I ran PBE calculations in Quantum ESPRESSO for 12 crystals that contain silver, and the table below gives the formation energy and maximum zone-centre phonon frequency without LO shift that came out of them. I included the mean atomic mass, though it comes from the formula alone and not from the calculations.

| crystal | structure | formation energy (eV/atom) | max. phonon at Γ, no LO shift (cm⁻¹) | mean atomic mass (u) |
|---|---|---|---|---|
| Ag2IBr | P4/nmm | -0.333 | 122 | 105.64 |
| Sr2AgAuBi2 | P-6m2 | -0.672 | 125 | 149.67 |
| Ag2BrCl | P4/nmm | -0.419 | 173 | 82.77 |
| Ag2F | CdI2 type | -0.717 | 234 | 78.25 |
| AgMo3 | P4/mmm | 0.431 | 249 | 98.93 |
| AlAgRhRu | F-43m | -0.032 | 256 | 84.71 |
| Na2InAgP2 | P-4m2 | -0.249 | 269 | 55.10 |
| LiAg2 | P-3m1 | -0.128 | 352 | 74.23 |
| Ag2PdO2 | Immm | -0.178 | 456 | 70.83 |
| AgHgO | P4/mmm | 0.089 | 459 | 108.15 |
| AgBF4 | Cmcm | -2.289 | 1024 | 32.45 |
| LiAgSO4 | P6_3 | -1.329 | 1141 | 30.12 |

The mean atomic mass and the maximum zone-centre phonon frequency without LO shift broadly run against each other here, so that a higher mean atomic mass usually comes with a lower maximum zone-centre phonon frequency without LO shift. An example that does not follow the pattern is AgHgO, whose mean atomic mass of 108.15 u exceeds the 78.25 u of Ag2F, while the maximum zone-centre phonon frequency without LO shift of AgHgO (459 cm⁻¹) is higher than that of Ag2F (234 cm⁻¹).